# Maximum shift of a host atom and maximum gap near the Fermi level across point defects in crystals that contain tellurium

We calculate the maximum shift of a host atom and maximum gap near the Fermi level of 10 point defects in crystals that contain tellurium with PBEsol, running Quantum ESPRESSO 7.5, and collect the results in this table.

| crystal | crystal structure | defect | max. shift of a host atom (Å) | max. gap near the Fermi level (eV) |
|---|---|---|---|---|
| Cd4Te2SeS | R3m | Cd vacancy (next to 1 S and 3 Se), cell of 31 atoms | 0.18 | 0.5 |
| Rb2MnTe2 | Ibam | Rb vacancy, cell of 29 atoms | 0.21 | 0.7 |
| Zn6Te5Se | P31m | Zn vacancy (site 3 of 3), cell of 35 atoms | 0.22 | 1.1 |
| WTeSe | – | Te vacancy, sheet, cell of 35 atoms | 0.22 | 1.1 |
| Zn4Te2SeS | P-42m | Se vacancy, cell of 31 atoms | 0.73 | 1.5 |
| Cd2HgTe3 | I-4m2 | Hg vacancy, cell of 29 atoms | 0.32 | 0.4 |
| ZnCd3Te4 | Amm2 | Cd-on-Zn antisite, cell of 32 atoms | 0.16 | 0.7 |
| PbTe | rock salt | H interstitial, cell of 33 atoms | 0.27 | 0.4 |
| MgPbTeSe | R3m | Te vacancy, cell of 27 atoms | 0.39 | 0.4 |
| Ge6Te3SeS2 | P1 | Ge vacancy (site 5 of 6), cell of 23 atoms | 0.46 | 0.5 |

The Se vacancy in Zn4Te2SeS has the largest maximum shift of a host atom in the table, at 0.73 Å, and the Cd-on-Zn antisite in ZnCd3Te4 has the smallest, at 0.16 Å. In these data, the maximum shift of a host atom does not follow the maximum gap near the Fermi level in any clear way. The 3 crystals that contain sulfur have a mean maximum shift of a host atom of 0.46 Å. The others average 0.26 Å.